The values of gap between filled and empty levels and defect formation energy in this table are calculated, not measured. They come from PBE runs in SIESTA 5.4.2 for 17 oxygen vacancies.

| crystal | crystal structure | defect | gap between filled and empty levels (eV) | defect formation energy (eV) |
|---|---|---|---|---|
| LiMg6GaO8 | P4/mmm | O vacancy (next to 6 Mg), cell of 31 atoms | 0.800 | 6.8 |
| La3YO6 | P3m1 | O vacancy (site 5 of 6), cell of 29 atoms | 0.861 | 6.5 |
| MgO | P6_3/mmc | O vacancy, cell of 31 atoms | 1.748 | 6.4 |
| Mg2SiO4 | spinel | O vacancy, cell of 55 atoms | 2.940 | 6.2 |
| K2TaNbO6 | P4mm | O vacancy (next to 1 Nb), cell of 29 atoms | 0.000 | 5.7 |
| Mg2SiGeO6 | R3 | O vacancy (site 1 of 2), cell of 39 atoms | 2.739 | 5.6 |
| BaCaTi2O6 | P4mm | O vacancy (site 3 of 4), cell of 29 atoms | 0.000 | 5.5 |
| HfSi2SnO8 | Cmm2 | O vacancy (site 4 of 4), cell of 23 atoms | 1.324 | 5.4 |
| MgZn3O4 | I-42m | O vacancy, cell of 31 atoms | 1.386 | 4.4 |
| MgZnO2 | P3m1 | O vacancy (next to 1 Mg and 3 Zn), cell of 35 atoms | 2.078 | 4.3 |
| ZnCdO2 | Cm | O vacancy (site 4 of 6), cell of 35 atoms | 1.003 | 3.1 |
| WMoO6 | P4mm | O vacancy (next to 1 Mo), cell of 31 atoms | 0.000 | 2.7 |
| GeO2 | P4_2/mnm | O vacancy, −2% biaxial strain in the (001) plane, cell of 23 atoms | 1.142 | 2.0 |
| Mg4SnPbO8 | F-43m | O vacancy (next to 3 Mg and 1 Pb), cell of 27 atoms | 0.912 | 1.7 |
| PdO | P4_2/mmc | O vacancy, cell of 31 atoms | 0.000 | 1.2 |
| HfO2 | P2_1/c | O vacancy (4-fold site), cell of 23 atoms | 1.381 | 1.0 |
| SiO2 | Pna2_1 | O vacancy (site 2 of 2), cell of 23 atoms | 5.815 | 1.0 |

The O vacancy in K2TaNbO6 and the O vacancy in Mg2SiGeO6 match closely in defect formation energy (5.7 eV, 5.6 eV). Their gap between filled and empty levels values of 0.000 eV and 2.739 eV do not. The defect formation energy and the gap between filled and empty levels show no clear relation in this table. The mean gap between filled and empty levels is 3.204 eV for the 4 crystals that contain silicon. It is 0.870 eV for the remaining ones.

The energies given are for neutral defects. Atoms are taken from or returned to the pure elements.